The table lists the density of states near the Fermi level and Fermi velocity of 10 crystals of three elements, calculated with PW91 in Elk. The structures had been relaxed beforehand with PBEsol. No calculation is needed for the mean atomic mass, which the formula fixes.

```json
[
  {"crystal": "NbVN2 (P4/mmm)", "DOS within 0.2 eV of the Fermi level (states/eV per atom)": 0.719, "mean Fermi velocity (×10⁵ m/s)": 4.760, "mean atomic mass (u)": 43},
  {"crystal": "NbMoN2 (P4/mmm)", "DOS within 0.2 eV of the Fermi level (states/eV per atom)": 0.627, "mean Fermi velocity (×10⁵ m/s)": 5.298, "mean atomic mass (u)": 54},
  {"crystal": "BaAlSi (P-6m2)", "DOS within 0.2 eV of the Fermi level (states/eV per atom)": 0.564, "mean Fermi velocity (×10⁵ m/s)": 4.179, "mean atomic mass (u)": 64},
  {"crystal": "ZrMoN2 (P-6m2)", "DOS within 0.2 eV of the Fermi level (states/eV per atom)": 0.523, "mean Fermi velocity (×10⁵ m/s)": 2.615, "mean atomic mass (u)": 54},
  {"crystal": "NiPdSn2 (P-3m1)", "DOS within 0.2 eV of the Fermi level (states/eV per atom)": 0.485, "mean Fermi velocity (×10⁵ m/s)": 7.523, "mean atomic mass (u)": 101},
  {"crystal": "NbAuP2 (R-3m)", "DOS within 0.2 eV of the Fermi level (states/eV per atom)": 0.417, "mean Fermi velocity (×10⁵ m/s)": 3.638, "mean atomic mass (u)": 88},
  {"crystal": "PdPtSn2 (P-3m1)", "DOS within 0.2 eV of the Fermi level (states/eV per atom)": 0.408, "mean Fermi velocity (×10⁵ m/s)": 8.937, "mean atomic mass (u)": 135},
  {"crystal": "HfMoC2 (P4/mmm)", "DOS within 0.2 eV of the Fermi level (states/eV per atom)": 0.398, "mean Fermi velocity (×10⁵ m/s)": 6.631, "mean atomic mass (u)": 75},
  {"crystal": "AgPdSn2 (P-3m1)", "DOS within 0.2 eV of the Fermi level (states/eV per atom)": 0.355, "mean Fermi velocity (×10⁵ m/s)": 9.905, "mean atomic mass (u)": 113},
  {"crystal": "HfTaC2 (P4/mmm)", "DOS within 0.2 eV of the Fermi level (states/eV per atom)": 0.268, "mean Fermi velocity (×10⁵ m/s)": 7.907, "mean atomic mass (u)": 96}
]
```

Of all entries, NbVN2 has the highest density of states near the Fermi level, at 0.719 states/eV per atom, and HfTaC2 the lowest, at 0.268 states/eV per atom. Across the table, density of states near the Fermi level and mean atomic mass mostly move in opposite directions, a higher density of states near the Fermi level usually meaning a lower mean atomic mass.

NiPdSn2 runs against this trend: its density of states near the Fermi level is higher than that of HfMoC2 (0.485 states/eV per atom against 0.398 states/eV per atom), yet its mean atomic mass, at 101 u, is higher than the 75 u of HfMoC2. For the 3 crystals that contain nitrogen, the mean density of states near the Fermi level is 0.623 states/eV per atom, compared with 0.414 states/eV per atom for all other entries.